We report the effective electron mass, formation energy and mean nearest-neighbour distance of 7 crystals of space group Amm2 that contain oxygen. All values were computed with r2SCAN+rVV10 in VASP 6.6.1.

```
crystal    electron mass (mₑ)  formation energy (eV/atom)  mean nearest-neighbour distance (Å)
RbNaTa2O6                0.42                       -2.93                                 2.14
CsNaTa2O6                0.51                       -2.84                                 2.09
NaTa2AgO6                0.42                       -2.61                                 2.13
KNaTa2O6                 0.42                       -2.98                                 2.14
CrWO6                    0.60                       -1.87                                 1.71
NaLiTa2O6                0.48                       -2.91                                 1.98
CrMoO6                   0.90                       -1.78                                 1.69
```

Crystals with a larger effective electron mass tend to have a smaller mean nearest-neighbour distance. The trend is not strict. The trend does not hold for CsNaTa2O6 and NaLiTa2O6. CsNaTa2O6 has an effective electron mass of 0.51 mₑ, which is larger than the 0.48 mₑ of NaLiTa2O6. Its mean nearest-neighbour distance of 2.09 Å is still larger than the 1.98 Å of NaLiTa2O6.